Listed below are 9 point defects in crystals that contain iridium together with their density of states near the Fermi level, change in volume per atom and distance to the site's neighbours. All values were obtained from r2SCAN calculations performed in VASP 6.6.1.

```
crystal      crystal structure                                         defect  DOS within 0.4 eV of the Fermi level (states/eV per atom)  change in volume (%)  mean distance to neighbours (Å)
SrIr2                 I4_1/amd  25% La, −1% biaxial strain in the (001) plane                                                        0.8                   0.1                            3.214
YIr2               cubic Laves                     Ni-doped, cell of 24 atoms                                                        0.7                  -1.0                            2.609
Ni2Ir3RuSi3               P3m1                     Al-doped, cell of 36 atoms                                                        0.7                   0.5                            2.644
Ir3W                  P6_3/mmc                                       16.7% Ta                                                        0.5                   0.4                            2.758
IrO2                    rutile                                       12.5% Se                                                        0.5                   0.8                            2.010
YIr2Si2                 P4/nmm                                       12.5% Zn                                                        0.4                   1.1                            2.526
NbIr3               Cu3Au type                                       4.17% Co                                                        0.4                  -0.7                            2.727
AlIr                 CsCl type                                       3.12% Pb                                                        0.4                   1.4                            2.689
Al3Ir                 P6_3/mmc                                         25% Co                                                        0.2                  -2.2                            2.612
```

Within the present data, the change in volume per atom gives little indication of the distance to the site's neighbours.